Calculated density of states near the Fermi level and Fermi velocity for crystals that contain tantalum

The table lists the density of states near the Fermi level and Fermi velocity of 12 crystals that contain tantalum, calculated with AM05 in Quantum ESPRESSO. The structures had been relaxed beforehand with r2SCAN. No calculation is needed for the mean atomic mass, which the formula fixes.

```
crystal             DOS within 0.2 eV of the Fermi level (states/eV per atom)  mean atomic mass (u)  mean Fermi velocity (×10⁵ m/s)
TaAu (P4/nmm)                                                            1.02                 189.0                             2.9
TaW3 (Cu3Au type)                                                        1.35                 183.1                             3.7
TaAg3 (Cu3Au type)                                                       1.79                 126.1                             2.2
TaMo3 (Cu3Au type)                                                       1.56                 117.2                             3.4
TaSi (Cmmm)                                                              0.41                 104.5                             8.3
TaWN2 (Imm2)                                                             0.34                  98.2                             5.5
TaWC2 (Pmm2)                                                             0.63                  97.2                             3.7
TaCo3 (Cu3Au type)                                                       1.07                  89.4                             2.4
TaMoN2 (Imm2)                                                            0.35                  76.2                             5.0
TaCrN2 (Imm2)                                                            0.57                  65.2                             2.7
TiTaCN (P4/mmm)                                                          0.37                  63.7                             7.6
TaSiC2 (P-4m2)                                                           0.51                  58.3                             4.1
```

On the whole, entries whose Fermi velocity is higher show a lower density of states near the Fermi level. Despite a Fermi velocity of 3.7 ×10⁵ m/s, higher than the 2.7 ×10⁵ m/s of TaCrN2, TaW3 has a density of states near the Fermi level of 1.35 states/eV per atom, which is higher than the 0.57 states/eV per atom of TaCrN2. For the 4 crystals that contain nitrogen, the mean density of states near the Fermi level is 0.41 states/eV per atom, compared with 1.04 states/eV per atom for all other entries.